### Band gaps of crystals that contain barium

We consider 6 crystals that contain barium. Their band gaps were calculated with VASP at the ωB97X level and are listed below. The calculations use structures that had previously been relaxed with HSE06. The mean atomic mass follows from the formula and is therefore not a calculated result.

<table>
<tr><th>crystal</th><th>mean atomic mass (u)</th><th>band gap (eV)</th></tr>
<tr><td>Ba4BiPSe (I4mm)</td><td>124</td><td>4.4</td></tr>
<tr><td>Ba4BiPS (I4mm)</td><td>117</td><td>4.8</td></tr>
<tr><td>Ba4BiPO (I4mm)</td><td>115</td><td>5.3</td></tr>
<tr><td>Ba3ZnP2O (P4/mmm)</td><td>79</td><td>5.7</td></tr>
<tr><td>Ba2LaTaO6 (R-3)</td><td>69</td><td>10.3</td></tr>
<tr><td>Ba2LaTaO6 (C2/m)</td><td>69</td><td>10.2</td></tr>
</table>

As the mean atomic mass increases, the band gap mostly decreases. Consider the series Ba4BiPO 5.3 eV, Ba4BiPS 4.8 eV, Ba4BiPSe 4.4 eV. Only one element differs from step to step, each time the next one down its group, and the band gap becomes smaller at each step. Averaged over the 3 crystals that contain bismuth, the band gap is 4.8 eV. For the remaining crystals the mean is 8.7 eV. Ba2LaTaO6 (R-3) shows the largest band gap in the table (10.3 eV), while the smallest belongs to Ba4BiPSe (4.4 eV).